## Work function and density of states near the Fermi level of films that contain titanium

GPAW calculations with WC gave the work function and density of states near the Fermi level of the 11 films that contain titanium set out in the table. These runs used structures relaxed previously with PBEsol.

<table>
<tr><th>crystal</th><th>crystal structure</th><th>film</th><th>work function (eV)</th><th>DOS within 0.2 eV of the Fermi level (states/eV per atom)</th></tr>
<tr><td>TiCoO3(0001)</td><td>R-3</td><td>4.6 Å</td><td>5.43</td><td>0.39</td></tr>
<tr><td>TiTaRu2(110)</td><td>–</td><td>9 Å, Ta at the surface</td><td>4.76</td><td>0.58</td></tr>
<tr><td>TiW(010)</td><td>Cmmm</td><td>4.5 Å</td><td>4.73</td><td>1.66</td></tr>
<tr><td>TiAl3(100)</td><td>I4/mmm</td><td>7.6 Å</td><td>4.37</td><td>0.73</td></tr>
<tr><td>TiAl2(010)</td><td>Cmmm</td><td>6.0 Å</td><td>4.31</td><td>0.43</td></tr>
<tr><td>TiGe2(100)</td><td>Fddd</td><td>11.2 Å</td><td>4.07</td><td>0.63</td></tr>
<tr><td>TiSiGe(001)</td><td>C2/c</td><td>4.3 Å</td><td>3.98</td><td>0.75</td></tr>
<tr><td>ZrTiSi2(100)</td><td>Pmn2_1</td><td>5.6 Å</td><td>3.94</td><td>0.55</td></tr>
<tr><td>TiSi2(100)</td><td>Fddd</td><td>7.1 Å</td><td>3.94</td><td>0.63</td></tr>
<tr><td>TiRh(11-20)</td><td>WC type</td><td>8.6 Å</td><td>3.93</td><td>1.41</td></tr>
<tr><td>Sc3Ti2N5(001)</td><td>–</td><td>11 Å, Ti at the surface</td><td>3.09</td><td>0.31</td></tr>
</table>

Of the crystals listed, TiCoO3(0001) has the largest work function, at 5.43 eV, whilst Sc3Ti2N5(001) has the smallest, at 3.09 eV. No obvious pattern links the work function of these crystals to their density of states near the Fermi level. Nearly matching work function values, 3.98 eV for TiSiGe(001) and 3.93 eV for TiRh(11-20), sit alongside a clear difference in density of states near the Fermi level, 0.75 states/eV per atom against 1.41 states/eV per atom.